Calculated density of states near the Fermi level and change in volume per atom, point defects in crystals that contain sulfur

The table lists the density of states near the Fermi level and change in volume per atom of 17 point defects in crystals that contain sulfur. All values were calculated with PBE+D3(BJ) in VASP 6.6.1.

| crystal | crystal structure | defect | DOS within 0.4 eV of the Fermi level (states/eV per atom) | change in volume (%) |
|---|---|---|---|---|
| HfTiSn2S8 | Cm | Sb-doped, cell of 24 atoms | 0.145 | 0.5 |
| ZrSnTeS3 | P3m1 | Al-doped, cell of 36 atoms | 0.241 | -2.5 |
| PtSeS | P-3m1 | Bi-doped, cell of 24 atoms | 0.260 | 3.7 |
| ReMoSe2S2 | C2/m | 25% Sb | 0.264 | 2.9 |
| VMoSe2S2 | P3m1 | 16.7% Bi | 0.299 | 3.9 |
| TaWSeS3 | P3m1 | V-doped, cell of 24 atoms | 0.319 | -1.3 |
| Nb2Mo2Se7S | P3m1 | 16.7% Sb | 0.332 | 2.0 |
| TaSnSe2S2 | P3m1 | 25% Cl | 0.341 | -0.2 |
| TaMoSe3S | P3m1 | Sb-doped, cell of 24 atoms | 0.380 | 1.6 |
| NbMoSe3S | P3m1 | P-doped, cell of 24 atoms | 0.389 | 0.1 |
| TaWSe3S | Pm | 8.33% As | 0.392 | -0.5 |
| ReMo3S8 | Pmm2 | Fe-doped, cell of 24 atoms | 0.393 | -1.1 |
| NbMoS4 | P-6m2 | As-doped, cell of 24 atoms | 0.404 | 0.2 |
| ZrNbMo2S8 | P3m1 | In-doped, cell of 36 atoms | 0.406 | 2.3 |
| Ta2Mo2TeS7 | Cm | 14.3% As | 0.489 | 0.0 |
| NbSeS | R3m | 25% P | 0.600 | 0.6 |
| VS2 | CdI2 type | 5.56% Sb | 0.608 | 1.4 |

The change in volume per atom and the density of states near the Fermi level showed no clear relation in this table. The highest density of states near the Fermi level in the table belonged to VS2 with 5.56% Sb (0.608 states/eV per atom), the lowest to Sb-doped HfTiSn2S8 (0.145 states/eV per atom).